Calculated mean nearest-neighbour distance and formation energy of crystals of space group Pm

For 10 crystals of space group Pm, the mean nearest-neighbour distance and formation energy were determined by calculation. The method was PBE and the code was VASP 6.6.1. Values of the mean atomic mass are derived from the formula rather than from the calculations.

| crystal | mean nearest-neighbour distance (Å) | formation energy (eV/atom) | mean atomic mass (u) |
|---|---|---|---|
| GeSn4Pb3 | 2.8478 | 0.15 | 146.1 |
| Ni3PdSi2Ge2 | 2.3489 | -0.39 | 60.5 |
| TiV2WO8 | 1.9209 | -2.44 | 38.5 |
| MgGeO2 | 1.9567 | -1.79 | 32.2 |
| YAlGa2N4 | 1.9591 | -0.84 | 38.9 |
| Co2Ni8PdPt | 2.4592 | 0.00 | 74.1 |
| GaAlN2 | 1.9182 | -0.93 | 31.2 |
| Zr3HfSi2Ge2 | 2.6542 | -0.83 | 81.7 |
| In3BAs4 | 2.3899 | 0.02 | 81.9 |
| Fe3NiAs4 | 2.3222 | -0.24 | 65.7 |

On the whole, the data show a positive tendency, with a higher mean atomic mass mostly found alongside a higher formation energy. One exception is GaAlN2 relative to TiV2WO8. The formation energy is -0.93 eV/atom for GaAlN2 and -2.44 eV/atom for TiV2WO8, but the mean atomic mass of GaAlN2, 31.2 u, is lower than the 38.5 u of TiV2WO8.